For 10 crystals of space group R-3m, the table gives the density and mean nearest-neighbour distance as calculated with MACE-MPA-0 using MACE. Unlike the other columns, the mean atomic mass follows directly from the formula.

| crystal | density (g/cm³) | mean atomic mass (u) | mean nearest-neighbour distance (Å) |
|---|---|---|---|
| MgSiP2 | 2.9 | 29 | 2.491 |
| Li3Zn2 | 3.3 | 30 | 2.643 |
| Mn2PI | 5.5 | 67 | 2.576 |
| BaHgTe2 | 6.8 | 148 | 3.243 |
| AgSbTe2 | 7.0 | 121 | 3.049 |
| TiMo | 7.4 | 72 | 2.719 |
| SnPb4Se5 | 7.5 | 134 | 3.084 |
| ZnNi4 | 8.8 | 60 | 2.490 |
| CoNi | 8.9 | 59 | 2.490 |
| AgIr | 15.8 | 150 | 2.748 |

As a rule, the mean atomic mass is higher where the mean nearest-neighbour distance is larger, with some exceptions. One exception is Li3Zn2. It has a larger mean nearest-neighbour distance than ZnNi4, 2.643 Å against 2.490 Å, but a lower mean atomic mass, 30 u against 60 u. With almost equal mean nearest-neighbour distance, 2.719 Å for TiMo and 2.748 Å for AgIr, the two differ clearly in mean atomic mass: 72 u against 150 u.